We ran r2SCAN calculations in VASP 6.6.1 for 9 crystals that contain nickel. The table gives the resulting maximum atomic spin moment and Fermi velocity for each of them. Structural relaxation was done in a separate step with PBEsol, ahead of these calculations.

| crystal | max. spin moment of an atom (μB) | mean Fermi velocity (×10⁵ m/s) |
|---|---|---|
| LiNiO2 (R-3m) | 0.94 | 1.804 |
| NiPd (P-3m1) | 0.87 | 2.498 |
| Co2NiRu (P4/mmm) | 1.84 | 2.929 |
| CoNi2Pd (P2/m) | 2.01 | 3.264 |
| NiPt (P-3m1) | 0.96 | 3.470 |
| FeCoNi2 (R-3m) | 2.78 | 3.536 |
| Co2NiRh (P4/mmm) | 2.03 | 3.655 |
| Co3Ni (P-6m2) | 1.81 | 3.759 |
| MnAlNi2 (Heusler) | 3.67 | 4.577 |

At the top of the range, the maximum atomic spin moment of MnAlNi2 is largest, at 3.67 μB. At the bottom sits NiPd, with 0.87 μB. The maximum atomic spin moment and the Fermi velocity follow each other fairly well. A larger maximum atomic spin moment usually means a higher Fermi velocity. Not every crystal fits, though. Co2NiRu has a maximum atomic spin moment of 1.84 μB against 0.96 μB for NiPt, but its Fermi velocity, at 2.929 ×10⁵ m/s, is lower than the 3.470 ×10⁵ m/s of NiPt.